### Calculated density and volume per atom for crystals that contain iron

Below you'll find density and volume per atom of 8 crystals that contain iron, as calculated with CHGNet 0.3.0 in the chgnet package. The column for mean atomic mass doesn't depend on the calculations at all, only on the formula.

```
crystal             density (g/cm³)  volume per atom (Å³)  mean atomic mass (u)
AlFe2O4 (spinel)                4.6                 10.48                  29.0
La2TiFeO6 (P4/mmm)              6.4                 12.41                  47.8
Sr3FeMoO7 (I4mm)                5.2                 13.92                  43.9
FeP (Pnma)                      6.3                 11.35                  43.4
ZnFeNiO4 (Imma)                 5.4                 10.69                  34.8
SrCaFeBiO6 (F-43m)              5.9                 13.66                  48.9
Sr3FeIrO6 (R-3c)                6.5                 13.99                  55.2
Fe2OF3 (Cmcm)                   4.2                 12.19                  30.8
```

Mostly, the crystals with a larger volume per atom also show a higher mean atomic mass. Not every crystal follows the trend. For Sr3FeMoO7 the volume per atom is 13.92 Å³, larger than the 12.41 Å³ of La2TiFeO6, and still its mean atomic mass (43.9 u) is lower than that of La2TiFeO6 (47.8 u). With volume per atom values of 13.92 Å³ and 13.99 Å³, Sr3FeMoO7 and Sr3FeIrO6 are nearly matched, whereas their mean atomic mass comes out at 43.9 u and 55.2 u.